## Density of states near the Fermi level and Fermi velocity across crystals that contain gold

Calculated density of states near the Fermi level and Fermi velocity for 15 crystals that contain gold follow. Method: r2SCAN+rVV10, program: VASP. Structures were relaxed beforehand with r2SCAN. Mean atomic mass follows directly from composition and needs no calculation.

```
crystal      structure  DOS within 0.2 eV of the Fermi level (states/eV per atom)  mean Fermi velocity (×10⁵ m/s)  mean atomic mass (u)
AuHg2Bi          F-43m                                                      0.519                           8.153                 201.8
AgAu2        CdI2 type                                                      0.259                          13.634                 167.3
CoAu3       Cu3Au type                                                      0.333                           7.717                 162.5
AgAu2Sn          P-6m2                                                      0.489                           7.994                 155.1
CdAu         CsCl type                                                      0.235                          15.798                 154.7
AgAu           WC type                                                      0.275                          13.574                 152.4
AuPd              R-3m                                                      0.630                           5.192                 151.7
InCuAu2        Heusler                                                      0.253                          13.921                 143.1
TlAuSe2          I-4m2                                                      0.730                           3.982                 139.8
ScInAu2        Heusler                                                      0.432                           7.654                 138.4
Ga2Au     antifluorite                                                      0.293                          11.604                 112.1
LiCdAuSn         F-43m                                                      0.225                          10.904                 108.8
LiZnAuSn         F-43m                                                      0.214                          11.328                  97.0
LiScAuSn         F-43m                                                      0.504                           4.425                  91.9
Ni2AuSi        Heusler                                                      0.482                           6.975                  85.6
```

- A higher Fermi velocity generally goes with a lower density of states near the Fermi level, though not in every case.
- Compare AuHg2Bi and ScInAu2: Fermi velocity is 8.153 ×10⁵ m/s and 7.654 ×10⁵ m/s, density of states near the Fermi level is 0.519 states/eV per atom and 0.432 states/eV per atom. So AuHg2Bi has the higher Fermi velocity but the higher density of states near the Fermi level.
- TlAuSe2 has the highest density of states near the Fermi level, 0.730 states/eV per atom. LiZnAuSn has the lowest, 0.214 states/eV per atom.